Crystals of space group P2 compared by band gap and lattice parameter a

The values below are calculated with PBEsol in SIESTA and cover the band gap and lattice parameter a of 9 crystals of space group P2.

```json
[
  {"crystal": "InAu9Sn2", "band gap (eV)": 0.00, "a (Å)": 5.6886},
  {"crystal": "Hf2TiTaO8", "band gap (eV)": 0.00, "a (Å)": 5.5711},
  {"crystal": "HfSiSnO6", "band gap (eV)": 3.31, "a (Å)": 5.5671},
  {"crystal": "HfTiMo2O8", "band gap (eV)": 0.00, "a (Å)": 5.5457},
  {"crystal": "HfTiVMoO8", "band gap (eV)": 0.00, "a (Å)": 5.4617},
  {"crystal": "LaYTa2O8", "band gap (eV)": 3.86, "a (Å)": 5.2012},
  {"crystal": "LaLuTaNbO8", "band gap (eV)": 3.39, "a (Å)": 5.1719},
  {"crystal": "YScNb2O8", "band gap (eV)": 3.14, "a (Å)": 5.0157},
  {"crystal": "YTaNbAlO8", "band gap (eV)": 3.40, "a (Å)": 4.8225}
]
```

In most cases, the crystal with the larger lattice parameter a has the smaller band gap. Compared with HfTiVMoO8, HfSiSnO6 has a larger lattice parameter a (5.5671 Å against 5.4617 Å) but a larger band gap (3.31 eV against 0.00 eV), contrary to the trend. The band gap separates HfSiSnO6 (3.31 eV) clearly from HfTiMo2O8 (0.00 eV), even though their values of lattice parameter a are nearly equal at 5.5671 Å and 5.5457 Å.

Measured band gaps are usually larger than those that PBEsol gives.